**Data on crystals that contain chlorine: Poisson's ratio, density, Young's modulus and Debye temperature**

The values in this table are calculated Poisson's ratio, density, Young's modulus and Debye temperature for 11 crystals that contain chlorine, obtained with PET-OMAD-S as implemented in UPET.

```
crystal        structure  Poisson's ratio  density (g/cm³)  Young's modulus (GPa)  elastic Debye temperature (K)
K5Br2Cl3            R-3m           0.2857             2.38                     23                            201
LiCl           rock salt           0.2207             2.17                     57                            427
Cs3Br2Cl           P-3m1           0.2630             4.49                     23                            142
Na4ICl3            Pm-3m           0.2560             2.67                     32                            245
Li4HCl3            Pm-3m           0.2213             1.87                     59                            478
AgCl           rock salt           0.4289             5.89                     23                            145
BaSbCl                Cc           0.3642             4.54                     21                            134
Ag2BrCl           P4/mmm           0.4184             6.37                     25                            144
Cs2InAgBr3Cl3       Cmcm           0.3106             4.55                     30                            170
CaCl2               Pbcn           0.3500             2.28                     27                            235
K4ClF3             Pm-3m           0.2507             2.28                     35                            291
```

A higher Debye temperature is, as a rule, accompanied by a lower density. AgCl and Cs3Br2Cl go against this tendency. The Debye temperature of AgCl is higher (145 K against 142 K), yet its density is higher: 5.89 g/cm³ against 4.49 g/cm³. The 3 crystals that contain silver have a mean density of 5.60 g/cm³, the others one of 2.83 g/cm³. The density is highest for Ag2BrCl (6.37 g/cm³) and lowest for Li4HCl3 (1.87 g/cm³).